**Calculated density and maximum zone-centre phonon frequency without LO shift for crystals that contain lithium**

The table below lists the density and maximum zone-centre phonon frequency without LO shift of 18 crystals that contain lithium, all calculated with PET-OMAD-S in UPET 0.3.1.

| crystal | density (g/cm³) | max. phonon at Γ, no LO shift (cm⁻¹) |
|---|---|---|
| NaLiC2 (Imm2) | 1.5 | 1870.83 |
| LiV2HO6 (R3) | 4.0 | 1212.74 |
| Sr2LiCBr (P4/mmm) | 3.8 | 556.79 |
| LiAu2P2 (I4/mmm) | 8.7 | 501.22 |
| LiZnN (half-Heusler) | 5.0 | 478.80 |
| LiAl2Ir (Heusler) | 7.8 | 433.27 |
| LiMgSn (half-Heusler) | 3.9 | 373.85 |
| LiPd3 (Cu3Au type) | 9.8 | 365.82 |
| LiGa2Pd (Heusler) | 7.5 | 350.76 |
| LiIn3As2Se2 (P-4m2) | 5.1 | 343.68 |
| LiIn2Rh (Heusler) | 8.5 | 334.69 |
| Li4CdPdPb2 (R3m) | 7.5 | 317.82 |
| LiCuI2 (Pmn2_1) | 4.7 | 307.85 |
| LiYS2 (R-3m) | 3.4 | 303.74 |
| Li2AgPb (F-43m) | 7.5 | 301.91 |
| Li2Pb5 (P4/mbm) | 9.3 | 244.59 |
| LiBi6Se8 (R-3) | 7.8 | 213.17 |
| LiCl (rock salt) | 2.2 | 198.07 |

For these crystals, the density does not follow the maximum zone-centre phonon frequency without LO shift in any obvious way. Of all the crystals in the table, LiPd3 has the highest density (9.8 g/cm³) and NaLiC2 the lowest (1.5 g/cm³).